## Computed gap between filled and empty levels and maximum atomic spin moment across point defects in crystals that contain oxygen

Collected below are 6 point defects in crystals that contain oxygen and their gap between filled and empty levels and maximum atomic spin moment, each value the result of a PBE calculation in PySCF 2.15.1. The structures themselves come from an earlier relaxation with PBEsol.

| crystal | crystal structure | defect | gap between filled and empty levels (eV) | max. spin moment of an atom (μB) |
|---|---|---|---|---|
| HfTi3O8 | Cmmm | 12.5% N | 0.30 | 0.816 |
| SrTiO3 | cubic perovskite | 25% V | 0.00 | 0.787 |
| LaSc3B4O12 | R32 | 25% Ge | 0.85 | 0.528 |
| Ta3VO10 | Pm | 10% N | 0.00 | 0.981 |
| LiBO2 | I-42d | 25% Zn | 0.00 | 0.182 |
| SiGeO4 | Cmmm | 25% N, +1% biaxial strain in the (001) plane | 0.53 | 0.914 |

As for maximum atomic spin moment and gap between filled and empty levels, the table gives no sign that one tracks the other. Ta3VO10 with 10% N tops the list for maximum atomic spin moment with 0.981 μB, while LiBO2 with 25% Zn comes last with 0.182 μB.